# Calculated band gaps of crystals of space group Fm-3m

The following table gives calculated values of band gaps for 15 crystals of space group Fm-3m. The calculations were carried out in Quantum ESPRESSO 7.5 at the rSCAN level. The geometries entering the calculations had been obtained earlier by relaxation with r2SCAN. The mean atomic mass listed for each crystal follows from its formula alone and does not come from the calculations.

| crystal | mean atomic mass (u) | band gap (eV) |
|---|---|---|
| NaPF6 | 21 | 8.36 |
| RbKMg2F6 | 29 | 8.26 |
| RbKCa2F6 | 32 | 7.16 |
| Sr2ZrTiO6 | 41 | 3.01 |
| RbKCd2F6 | 46 | 3.77 |
| WMoO6 | 47 | 0.39 |
| Ba2ZrTiO6 | 51 | 2.90 |
| Sr2ZnWO6 | 52 | 2.98 |
| V3W | 84 | 0.00 |
| CsRbCd2Br6 | 92 | 1.16 |
| Cs3YBr6 | 97 | 4.60 |
| Na2PtI6 | 111 | 0.51 |
| WMo3 | 118 | 0.00 |
| Rb2PtI6 | 125 | 0.68 |
| Ta3W | 182 | 0.00 |

Averaged over the 4 crystals that contain fluorine, the band gap comes to 6.89 eV, compared with 1.48 eV for the others. As a rule, though not without exceptions, the crystals with a higher mean atomic mass are those with a smaller band gap. Not all crystals follow the trend, as Cs3YBr6 and WMoO6 show. The mean atomic mass is higher for Cs3YBr6 (97 u versus 47 u), but the band gap of Cs3YBr6, 4.60 eV, is larger than that of WMoO6, 0.39 eV. In the results for Rb2PtI6 and V3W, the expected ordering is broken once more, as the band gap of Rb2PtI6, 0.68 eV, is larger than the 0.00 eV of V3W, even though Rb2PtI6 has the higher mean atomic mass, with 125 u compared with 84 u.

The calculations leave open whether each crystal can be made in practice, and some of them exist only on paper.